Films that contain nickel: work function and density of states near the Fermi level

For 9 films that contain nickel we computed the work function and density of states near the Fermi level at the r2SCAN level in VASP 6.6.1. The results are given in the following table. We took structures that had already been relaxed with PBEsol.

```
crystal          crystal structure    film  work function (eV)  DOS within 0.2 eV of the Fermi level (states/eV per atom)
NiRu(10-10)                   R-3m   6.0 Å                 4.8                                                        1.6
ZrTiNiSi3(010)                Amm2   5.6 Å                 4.4                                                        0.9
CoNi2(0001)                  P-3m1   6.0 Å                 4.7                                                        0.9
TlNi2S2(100)                I4/mmm   5.6 Å                 4.7                                                        0.8
NiS2(110)                     Pa-3   5.9 Å                 5.2                                                        0.7
ZnGaNi2(110)                P4/mmm   4.0 Å                 4.7                                                        0.6
Al2CoNi(100)                  P2_1  13.7 Å                 4.6                                                        0.6
NiCu5(010)                    C2/m  11.3 Å                 4.5                                                        0.4
CoNi2Si6(10-10)              P-3m1  13.1 Å                 4.9                                                        0.3
```

The density of states near the Fermi level and the work function appear unrelated in this table, at least in any clear way. Looking at the work function, NiS2(110) comes out on top with 5.2 eV, and ZrTiNiSi3(010) comes last with 4.4 eV.